For 10 crystals that contain iodine, the volume per atom and band gap were computed at the PBE+D3(BJ) level with GPAW 26.7.0. The results are collected in the table. Such calculations give no indication of whether every one of these crystals can be made, and some of them exist only on paper.

```
crystal    structure  volume per atom (Å³)  band gap (eV)
BiSbI6           R-3                 41.30           2.10
ZrTiI8            C2                 37.63           1.01
LiAlI4          Pban                 37.05           2.88
LiAlI4        I4_1md                 36.36           1.17
CrI2            P2_1                 31.41           0.22
CaZnAsI         P3m1                 31.33           0.00
LuTlPI           R3m                 29.93           1.58
TaBiI           P3m1                 26.52           0.00
Cu2SbI          P3m1                 25.65           0.00
TaPtAs2I2         Pm                 24.91           0.00
```

Where the band gap is larger, the volume per atom is, as a rule, larger too. An exception is formed by LuTlPI and ZrTiI8: the band gap of LuTlPI (1.58 eV) is larger than that of ZrTiI8 (1.01 eV), yet its volume per atom (29.93 Å³) is smaller than that of ZrTiI8 (37.63 Å³). The largest volume per atom in the table is found for BiSbI6 (41.30 Å³), the smallest for TaPtAs2I2 (24.91 Å³).